## Overview of ionisation energy, surface energy and minimum direct gap in films that contain lead

For 8 films that contain lead, the ionisation energy, surface energy and minimum direct gap were calculated with r2SCAN in GPAW. The results are given below.

```
crystal          crystal structure    film  ionisation energy (eV)  surface energy (J/m²)  minimum direct gap (eV)
GePb2C(11-20)                  R3m   4.0 Å                    4.58                   0.47                    0.643
Pb5SeS4(100)                  C2/m   6.2 Å                    4.83                   0.46                    0.978
SnPb2Se3(11-20)              P-3m1   8.6 Å                    4.55                   0.25                    1.219
Pb2SeS(100)                 P4/nmm   6.4 Å                    4.69                   0.47                    1.280
Pb3Se2S(11-20)               P-3m1   8.5 Å                    4.78                   0.29                    1.547
CdPb2S3(100)                  Immm   8.0 Å                    4.83                   0.42                    2.039
PbClF(11-20)              P6_3/mmc   6.4 Å                    6.45                   0.39                    3.749
PbF2(001)                     Pnma  15.3 Å                    6.54                   0.23                    5.057
```

Ranked by ionisation energy, the crystals largely follow the same ranking in minimum direct gap, but the match is not exact. One exception is Pb5SeS4(100) compared with Pb2SeS(100). Its ionisation energy of 4.83 eV exceeds the 4.69 eV of Pb2SeS(100), while its minimum direct gap of 0.978 eV is smaller than the 1.280 eV of Pb2SeS(100). Across the table, PbF2(001) is at the top end of the minimum direct gap range with 5.057 eV, and GePb2C(11-20) is at the bottom end with 0.643 eV.